Notes on formation energy and density of states near the Fermi level in crystals of space group C2/m

Table of formation energy and density of states near the Fermi level, calculated with LDA in GPAW 26.7.0, covering 13 crystals of space group C2/m. The mean atomic mass is not a calculated result but follows from the formula.

| crystal | formation energy (eV/atom) | mean atomic mass (u) | DOS within 0.2 eV of the Fermi level (states/eV per atom) |
|---|---|---|---|
| Al5Tl2 | 0.121 | 77.67 | 0.383 |
| Al5In2 | 0.077 | 52.08 | 0.396 |
| RbLuCd6 | 0.050 | 116.86 | 0.486 |
| Mg2Al5 | 0.017 | 26.22 | 0.424 |
| W3Mo2 | −0.006 | 148.68 | 0.523 |
| NbW2Mo3 | −0.058 | 124.74 | 0.486 |
| TaMo7 | −0.067 | 106.57 | 0.554 |
| Be3Cu | −0.069 | 22.65 | 0.156 |
| TaMnGe4 | −0.105 | 87.73 | 0.424 |
| TiMo7 | −0.108 | 89.94 | 0.497 |
| W3Si4Ge2 | −0.277 | 89.90 | 0.121 |
| Zr4ZnPt | −0.460 | 104.23 | 0.703 |
| Hf2Ti3CN4 | −1.898 | 56.86 | 0.356 |

The density of states near the Fermi level broadly follows the mean atomic mass: a higher mean atomic mass usually comes with a higher density of states near the Fermi level. The trend fails for W3Si4Ge2 and Mg2Al5. Although the mean atomic mass of W3Si4Ge2 is higher (89.90 u, against 26.22 u), its density of states near the Fermi level is lower, at 0.121 states/eV per atom against 0.424 states/eV per atom.